## Crystals that contain manganese compared by maximum lasting d-shell moment and maximum instantaneous d-shell moment

Below are 10 crystals that contain manganese. The maximum lasting d-shell moment and maximum instantaneous d-shell moment shown for them are PBEsol+DMFT results from w2dynamics. All structures had already been relaxed with PBEsol. The values here were calculated on those structures. The calculations assume a paramagnet at 600 K. The mean atomic mass is given by the composition. The calculations do not produce it.

| crystal | structure | max. lasting moment of a d shell (μB) | max. instantaneous moment of a d shell (μB) | mean atomic mass (u) |
|---|---|---|---|---|
| MnPd7 | Cmmm | 4.123 | 4.2 | 100 |
| MnGaNiRh | Pmmm | 3.705 | 3.8 | 72 |
| MnNi | CsCl type | 3.535 | 3.7 | 57 |
| MnNi6Sn | P4/mmm | 3.369 | 3.6 | 66 |
| MnGaNi | P6_3/mmc | 3.161 | 3.4 | 61 |
| Mn4N | Pm-3m | 3.007 | 3.4 | 47 |
| Mn3Pt | P-4m2 | 2.945 | 3.3 | 90 |
| MnCo2Sn3 | Imma | 2.769 | 3.1 | 88 |
| Mn4Al3 | I4/mmm | 0.439 | 2.1 | 43 |
| Mn2B | I4/mcm | 0.354 | 2.0 | 40 |

Put the maximum lasting d-shell moment next to the maximum instantaneous d-shell moment. Where the maximum lasting d-shell moment is larger, the maximum instantaneous d-shell moment is mostly larger as well. Look at the 4 crystals that contain nickel. On average their maximum lasting d-shell moment is 3.442 μB. For the rest it is 2.273 μB. In the table, MnPd7 has the largest maximum lasting d-shell moment. That value is 4.123 μB. At the other end sits Mn2B, with 0.354 μB.